The table lists the density, mean nearest-neighbour distance and formation energy of 16 crystals of space group C2/m, calculated with PBEsol in GPAW. Unlike the other columns, the mean atomic mass comes directly from the formula, not from the calculations.

| crystal | mean atomic mass (u) | density (g/cm³) | mean nearest-neighbour distance (Å) | formation energy (eV/atom) |
|---|---|---|---|---|
| Hf4ZnPt | 162.4 | 14.20 | 2.85 | -0.467 |
| W2MoSi4Ge2 | 80.1 | 9.58 | 2.60 | -0.351 |
| WP2 | 81.9 | 9.41 | 2.38 | -0.482 |
| ZrTa2Ga9 | 90.1 | 9.37 | 2.68 | -0.349 |
| CoNi3 | 58.8 | 9.35 | 2.44 | -0.003 |
| Hf3As4 | 119.3 | 9.30 | 2.64 | -0.830 |
| VW2Si6 | 65.2 | 8.23 | 2.55 | -0.475 |
| SnPb5Te6 | 160.0 | 8.09 | 3.18 | -0.347 |
| SnPb4Se4S | 129.5 | 7.89 | 2.97 | -0.516 |
| Ge4Te3Se | 94.0 | 6.37 | 2.87 | -0.126 |
| NaZnGa8 | 64.6 | 5.51 | 2.63 | -0.024 |
| Co3Ni2Si10 | 38.3 | 5.02 | 2.30 | -0.558 |
| AlGaSe3 | 66.7 | 5.00 | 2.44 | -0.645 |
| Y2Al3As2 | 58.4 | 4.91 | 2.73 | -0.695 |
| Al5Ag | 40.5 | 4.12 | 2.82 | -0.021 |
| KNa2N9 | 17.6 | 1.83 | 1.53 | -0.173 |

Crystals with a higher mean atomic mass tend to have a larger mean nearest-neighbour distance as well. Compared with Al5Ag, WP2 has a higher mean atomic mass, 81.9 u against 40.5 u, and nevertheless a smaller mean nearest-neighbour distance, 2.38 Å against 2.82 Å. W2MoSi4Ge2 and Y2Al3As2 break the trend as well: the mean atomic mass of W2MoSi4Ge2 is higher (80.1 u against 58.4 u), while its mean nearest-neighbour distance is smaller (2.60 Å against 2.73 Å). Among these crystals, the mean nearest-neighbour distance of SnPb5Te6 is largest, at 3.18 Å. That of KNa2N9 is smallest, at 1.53 Å.